### Computed density of states near the Fermi level and substitution energy for indium-doped crystals

We consider 8 indium-doped crystals. Their density of states near the Fermi level and substitution energy were calculated at the r2SCAN level with GPAW and are listed in the table.

| crystal | crystal structure | defect | DOS within 0.4 eV of the Fermi level (states/eV per atom) | substitution energy (eV) |
|---|---|---|---|---|
| Ti3Au | Pm-3n | In-doped, cell of 32 atoms | 0.979 | 0.740 |
| Zr3Au | Pm-3n | In-doped, cell of 32 atoms | 0.906 | 0.283 |
| Cr2AlC | P6_3/mmc | In-doped, cell of 32 atoms | 0.795 | 1.118 |
| Cu2AgSn | P-6m2 | In-doped, cell of 32 atoms | 0.389 | -0.128 |
| Nb2MoCN2 | P-6m2 | In-doped, cell of 24 atoms | 0.357 | 3.667 |
| Hf2SnC | P6_3/mmc | In-doped, cell of 32 atoms | 0.330 | -0.089 |
| Al3Pt2 | P-3m1 | In-doped, cell of 30 atoms | 0.180 | 1.022 |
| MgCu4Sn | F-43m | In-doped, cell of 24 atoms | 0.162 | 0.823 |

No systematic connection between the density of states near the Fermi level and the substitution energy is apparent in these results.